### Results for nitrogen interstitials: density of states near the Fermi level and maximum shift of a host atom

Using VASP 6.6.1 at the r2SCAN level, I obtained the density of states near the Fermi level and maximum shift of a host atom of 8 nitrogen interstitials, as listed below.

| crystal | crystal structure | defect | DOS within 0.4 eV of the Fermi level (states/eV per atom) | max. shift of a host atom (Å) |
|---|---|---|---|---|
| Al2Rh | P4/mmm | N interstitial, cell of 25 atoms | 0.272 | 0.3 |
| Cu | hcp | N interstitial, cell of 37 atoms | 0.269 | 0.1 |
| CaAl2 | cubic Laves | N interstitial, cell of 25 atoms | 0.413 | 0.2 |
| CuAu7 | Fm-3m | N interstitial, cell of 33 atoms | 0.328 | 0.3 |
| CaRh2 | cubic Laves | N interstitial, cell of 25 atoms | 0.816 | 0.4 |
| TiAl6W | C2/m | N interstitial, cell of 25 atoms | 0.303 | 0.1 |
| CsO2 | I4/mmm | N interstitial, cell of 25 atoms | 1.235 | 1.4 |
| Ti3TaSi4 | Pmmm | N interstitial, cell of 33 atoms | 0.524 | 0.3 |

Crystals with a higher density of states near the Fermi level mostly have a larger maximum shift of a host atom as well. The tendency does not hold for the N interstitial in CaAl2 and the N interstitial in Al2Rh: although the density of states near the Fermi level of the N interstitial in CaAl2 (0.413 states/eV per atom) is higher than that of the N interstitial in Al2Rh (0.272 states/eV per atom), the maximum shift of a host atom of the N interstitial in CaAl2 (0.2 Å) is smaller than that of the N interstitial in Al2Rh (0.3 Å).